## Table of distance to the site's neighbours, substitution energy and change in volume per atom for selenium-doped crystals

Below are the distance to the site's neighbours, substitution energy and change in volume per atom of 11 selenium-doped crystals. The values come from SevenNet-0 calculations done in SevenNet 0.13.0, not from measurement.

| crystal | crystal structure | defect | mean distance to neighbours (Å) | substitution energy (eV) | change in volume (%) |
|---|---|---|---|---|---|
| PbF2 | R-3m | Se-doped, −3% biaxial strain in the (111) plane, cell of 24 atoms | 3.09 | 4.42 | 7.7 |
| Si3N4 | I-43d | Se-doped, cell of 28 atoms | 2.22 | 5.16 | 6.3 |
| BaRuO3 | P6_3/mmc | Se-doped, cell of 30 atoms | 2.44 | 2.94 | 5.6 |
| AlAgO2 | P6_3/mmc | Se-doped, cell of 32 atoms | 2.46 | 4.15 | 5.5 |
| ReB2 | P6_3/mmc | Se-doped, cell of 24 atoms | 2.02 | 3.84 | 4.1 |
| ZrHf2TiN4 | I4/mmm | Se-doped, cell of 32 atoms | 2.46 | 4.00 | 4.1 |
| TiTaCN | R3m | Se-doped, cell of 28 atoms | 2.46 | 2.02 | 3.8 |
| Sr3Sc2Cu2S2O5 | I4/mmm | Se-doped, cell of 28 atoms | 2.61 | 0.08 | 1.2 |
| KS | P-62m | Se-doped, cell of 36 atoms | 2.31 | 0.00 | 0.7 |
| NbP | I4_1md | Se-doped, cell of 36 atoms | 2.65 | 0.56 | 0.7 |
| LuBi2ClO4 | P4/mmm | Se-doped, cell of 32 atoms | 3.60 | 2.01 | -1.0 |

At the top of the range in substitution energy sits Se-doped Si3N4 with 5.16 eV, and at the bottom Se-doped KS with 0.00 eV. The change in volume per atom and the substitution energy broadly follow each other in this table: where one is larger, the other is mostly higher. Against the tendency, the substitution energy of Se-doped BaRuO3 is lower than that of Se-doped ZrHf2TiN4 (2.94 eV against 4.00 eV), even though Se-doped BaRuO3 has the larger change in volume per atom (5.6 % against 4.1 %).